## Values of minimum optical phonon frequency, effective electron mass and maximum zone-centre phonon frequency without LO shift for crystals with the half-Heusler structure

Listed are 10 crystals with the half-Heusler structure with their minimum optical phonon frequency, effective electron mass and maximum zone-centre phonon frequency without LO shift, each calculated with PBEsol in GPAW 26.7.0.

| crystal | min. optical phonon at Γ (cm⁻¹) | electron mass (mₑ) | max. phonon at Γ, no LO shift (cm⁻¹) |
|---|---|---|---|
| CsKSe | 85.14 | 0.33 | 101 |
| SrMgGe | 169.51 | 0.08 | 198 |
| HfPdGe | 172.99 | 0.63 | 208 |
| HfPtGe | 173.93 | 0.97 | 184 |
| HfPtSi | 185.17 | 1.02 | 264 |
| HfNiGe | 199.86 | 0.62 | 251 |
| HfPdSi | 202.97 | 0.65 | 271 |
| CaMgGe | 206.72 | 0.33 | 225 |
| TiCoSb | 239.89 | 2.05 | 268 |
| LiGaC | 447.94 | 0.29 | 538 |

No crystal in the table exceeds the effective electron mass of TiCoSb (2.05 mₑ), and none falls below that of SrMgGe (0.08 mₑ). In this table, the maximum zone-centre phonon frequency without LO shift and the effective electron mass show no clear connection. The maximum zone-centre phonon frequency without LO shift hardly separates HfPdSi from TiCoSb, at 271 cm⁻¹ and 268 cm⁻¹, while the effective electron mass does, at 0.65 mₑ and 2.05 mₑ. Along the series HfNiGe 0.62 mₑ, HfPdGe 0.63 mₑ, HfPtGe 0.97 mₑ, in which one element moves down its group, the effective electron mass rises at every step.